Calculated longitudinal speed of sound, Poisson's ratio, net spin moment per atom and transverse speed of sound of crystals that contain iron

The table below lists the longitudinal speed of sound, Poisson's ratio, net spin moment per atom and transverse speed of sound of 6 crystals that contain iron, calculated with PBE in the unnamed code.

| crystal | longitudinal speed of sound (km/s) | Poisson's ratio | net moment per atom (μB) | transverse speed of sound (km/s) |
|---|---|---|---|---|
| VFeB2 (Amm2) | 9.16 | 0.21 | 0.439 | 5.55 |
| Fe4C (Pm-3m) | 6.22 | 0.40 | 1.610 | 2.53 |
| FeNi3 (Cu3Au type) | 6.16 | 0.29 | 1.201 | 3.38 |
| Fe5Ni4Pt (Pmmm) | 5.56 | 0.30 | 1.635 | 2.96 |
| Fe3Co2Ni (P-3m1) | 5.33 | 0.40 | 2.086 | 2.15 |
| K2MgFeF6 (C2/m) | 5.27 | 0.28 | 0.400 | 2.89 |

The net spin moment per atom ranges from 0.400 μB for K2MgFeF6 up to 2.086 μB for Fe3Co2Ni. Crystals with a higher Poisson's ratio mostly have a larger net spin moment per atom as well. Not every pair follows this. For Fe4C and Fe5Ni4Pt the Poisson's ratio is 0.40 and 0.30, and the net spin moment per atom is 1.610 μB and 1.635 μB, so Fe4C has the higher Poisson's ratio but the smaller net spin moment per atom.